Crystals of space group P4/mmm: mean nearest-neighbour distance, elastic constant C12 and minimum optical phonon frequency

This table gathers 13 crystals of space group P4/mmm and gives the mean nearest-neighbour distance, elastic constant C12 and minimum optical phonon frequency of each, as SevenNet-l3i5 predicts them in SevenNet.

```
crystal    mean nearest-neighbour distance (Å)  C12 (GPa)  min. optical phonon at Γ (cm⁻¹)
InAgSe                                  2.8359      39.48                              -36
BaSrPb2O6                               2.3317      59.13                              -95
V2FeRu                                  2.5370     207.88                               62
WMoO6                                   1.9265      34.20                             -283
WMoN2                                   2.1799     476.07                             -342
Fe3Pd2                                  2.6018     125.45                               40
FeCoNi6                                 2.4810     166.72                              145
MgPbSeS                                 2.8850      54.34                             -125
La2TiFeO6                               2.1112     108.56                             -222
NbGaPb2O6                               2.1433      96.94                             -157
BaCaFe2O6                               2.1105      91.25                              -71
Fe7NiN2                                 2.0022   -2099.50                               25
LiCuBr2                                 2.7036      23.75                              -48
```

Knowing the mean nearest-neighbour distance of a crystal here tells us little about its elastic constant C12. The highest elastic constant C12 belongs to WMoN2 (476.07 GPa) and the lowest to Fe7NiN2 (-2099.50 GPa). A minus sign in front of a phonon frequency marks it as imaginary. Whenever such a value appears, the structure is not stable in the form given here.